**Calculated values of minimum direct gaps across crystals of four elements**

We compute the minimum direct gaps of 13 crystals of four elements with vdW-DF-cx, using Quantum ESPRESSO, and collect the results in the table below. The geometries stem from an earlier relaxation at the PBE+D3(BJ) level. We obtain the mean atomic mass from the chemical formula, not from the calculations.

```json
[
  {"crystal": "ScInTeSe2 (R3m)", "minimum direct gap (eV)": 1.2, "mean atomic mass (u)": 89.06},
  {"crystal": "AlB7P2N6 (Cm)", "minimum direct gap (eV)": 0.9, "mean atomic mass (u)": 15.54},
  {"crystal": "PtSn3Se3S5 (Pm)", "minimum direct gap (eV)": 0.6, "mean atomic mass (u)": 79.04},
  {"crystal": "BiSbTeSe2 (R3m)", "minimum direct gap (eV)": 0.3, "mean atomic mass (u)": 123.26},
  {"crystal": "GeSnSe2S2 (Pm)", "minimum direct gap (eV)": 0.4, "mean atomic mass (u)": 68.90},
  {"crystal": "WMoSe2S2 (P3m1)", "minimum direct gap (eV)": 1.5, "mean atomic mass (u)": 83.64},
  {"crystal": "ScBiTeSe2 (R3m)", "minimum direct gap (eV)": 1.0, "mean atomic mass (u)": 107.90},
  {"crystal": "Bi2Sb2Se3S3 (R3m)", "minimum direct gap (eV)": 0.3, "mean atomic mass (u)": 99.46},
  {"crystal": "ScAsTeSe2 (R3m)", "minimum direct gap (eV)": 0.8, "mean atomic mass (u)": 81.08},
  {"crystal": "Mo4Te2Se3S3 (Pm)", "minimum direct gap (eV)": 1.0, "mean atomic mass (u)": 81.01},
  {"crystal": "ZrSnSe3S (P3m1)", "minimum direct gap (eV)": 0.8, "mean atomic mass (u)": 79.82},
  {"crystal": "InSbTeSe2 (R3m)", "minimum direct gap (eV)": 0.9, "mean atomic mass (u)": 104.42},
  {"crystal": "W2Mo2Se5S3 (P3m1)", "minimum direct gap (eV)": 1.3, "mean atomic mass (u)": 87.55}
]
```

In this set, the mean atomic mass does not follow the minimum direct gap in any evident way. We split the table into the 3 crystals that contain molybdenum and the others. Their mean minimum direct gap is 1.3 eV and 0.7 eV, respectively.